**Volume per atom and density of crystals that contain aluminium**

For 9 crystals that contain aluminium, the table gives the volume per atom and density. These are calculated values, obtained with optB88-vdW in VASP 6.6.1. The mean atomic mass is fixed by the composition, so it is given here without any calculation.

| crystal | structure | mean atomic mass (u) | volume per atom (Å³) | density (g/cm³) |
|---|---|---|---|---|
| YAlO3 | R-3c | 33 | 10.2 | 5.32 |
| AlGaCo2 | Heusler | 54 | 11.7 | 7.64 |
| Al2InN3 | I-4m2 | 35 | 12.2 | 4.79 |
| Al3NiRu2 | P4/mmm | 57 | 13.1 | 7.23 |
| HfTa2NbAl2Co6 | P3m1 | 87 | 13.4 | 10.73 |
| Mn3AlIr4 | Im-3m | 120 | 13.9 | 14.30 |
| AlPt3 | Cu3Au type | 153 | 15.1 | 16.79 |
| LiAlAg2 | Heusler | 62 | 15.8 | 6.55 |
| GaAlSb2 | P-4m2 | 85 | 30.0 | 4.71 |

As a rule of thumb, a higher mean atomic mass goes with a larger volume per atom in this table, with some exceptions. HfTa2NbAl2Co6 and LiAlAg2 go against this. Although HfTa2NbAl2Co6 has the higher mean atomic mass of the two (87 u and 62 u), its volume per atom of 13.4 Å³ is smaller than the 15.8 Å³ of LiAlAg2. Mn3AlIr4 and GaAlSb2 also go against the tendency. Although Mn3AlIr4 has the higher mean atomic mass (120 u compared with 85 u), its volume per atom (13.9 Å³) is smaller than that of GaAlSb2 (30.0 Å³). The volume per atom is largest for GaAlSb2, at 30.0 Å³, and smallest for YAlO3, at 10.2 Å³.